**Table of maximum zone-centre phonon frequency without LO shift, density and minimum optical phonon frequency for crystals that contain hafnium**

This table holds calculated values for 17 crystals that contain hafnium. It gives their maximum zone-centre phonon frequency without LO shift, density and minimum optical phonon frequency. SevenNet-l3i5 in SevenNet 0.13.0 was used.

```
crystal    structure  max. phonon at Γ, no LO shift (cm⁻¹)  density (g/cm³)  min. optical phonon at Γ (cm⁻¹)
ZrHf3N4         R-3m                                   474            11.98                               82
Hf2TiCrN4       Pmm2                                   520             9.99                              -76
HfTa3O8         Pmmm                                   620             9.64                               43
HfFeNiSi2       Cccm                                   486             8.50                               68
HfTiCr2N4       P2/m                                   535             8.42                              -78
Hf2TaVO8        P2/m                                   759             8.15                              -94
SrHf2PbO6      P-6m2                                   679             7.84                             -176
HfTi2C3         C2/m                                   741             7.79                              135
HfVO4          P-4m2                                   644             7.60                              -62
ZrHf3Se8        Cmmm                                   218             7.48                              -56
ZrHfSn2O6     P4/mmm                                   744             6.90                             -171
Zr4HfO10        I4/m                                   623             6.90                               91
HfZn4SnO8       P2/m                                   665             6.73                               48
Sr2HfTiO6       I4/m                                   797             6.32                              -43
KLaHf2Se6     P4/mmm                                   267             5.94                              -68
HfS2        I4_1/amd                                   322             5.60                               51
HfSi5SnC5       P3m1                                   877             5.20                               17
```

No clear tendency connects the maximum zone-centre phonon frequency without LO shift with the density in these crystals.

In the table, a negative phonon frequency stands for an imaginary frequency. An imaginary frequency means that the structure is not stable in this form.